Here we look at 15 indium vacancies. Their outward shift of the neighbours and maximum atomic spin moment, given in the table, come from calculations with PBE carried out in the unnamed plane-wave code.

| crystal | crystal structure | defect | mean outward shift of neighbours (Å) | max. spin moment of an atom (μB) |
|---|---|---|---|---|
| AlGaInN3 | Cm | In vacancy (site 1 of 2), cell of 23 atoms | 0.10 | 0.56 |
| AlGa3In2N6 | P3m1 | In vacancy (site 1 of 2), cell of 35 atoms | 0.06 | 0.54 |
| InHO2 | Pmn2_1 | In vacancy, cell of 31 atoms | 0.16 | 0.49 |
| ScInCdO4 | R3m | In vacancy, cell of 27 atoms | 0.28 | 0.47 |
| GaIn3N4 | P-43m | In vacancy, cell of 31 atoms | 0.20 | 0.46 |
| Ga3InO6 | R3 | In vacancy, cell of 39 atoms | 0.12 | 0.45 |
| Al2InN3 | Cmc2_1 | In vacancy, cell of 47 atoms | 0.19 | 0.44 |
| Al3InO6 | R3 | In vacancy, cell of 39 atoms | 0.08 | 0.44 |
| GaInO3 | R-3 | In vacancy, cell of 39 atoms | 0.14 | 0.43 |
| AlGaIn2O6 | P-6m2 | In vacancy, cell of 39 atoms | 0.17 | 0.32 |
| Ga2In2AsPN2 | Pm | In vacancy (site 1 of 4), cell of 23 atoms | 0.38 | 0.29 |
| AlInCu2O4 | P-3m1 | In vacancy, cell of 31 atoms | 0.10 | 0.21 |
| InAlN2 | I-42d | In vacancy, cell of 31 atoms | 0.33 | 0.17 |
| Ga2In2AsP3 | Cmm2 | In vacancy, cell of 31 atoms | -0.25 | 0.13 |
| In2SeS | – | In vacancy (next to 1 In and 3 S), sheet, cell of 35 atoms | 0.12 | 0.11 |

In this set of crystals, knowing the maximum atomic spin moment tells us little about the outward shift of the neighbours. Of all the crystals in the table, the In vacancy in Ga2In2AsPN2 has the largest outward shift of the neighbours, 0.38 Å, and the In vacancy in Ga2In2AsP3 the smallest, -0.25 Å.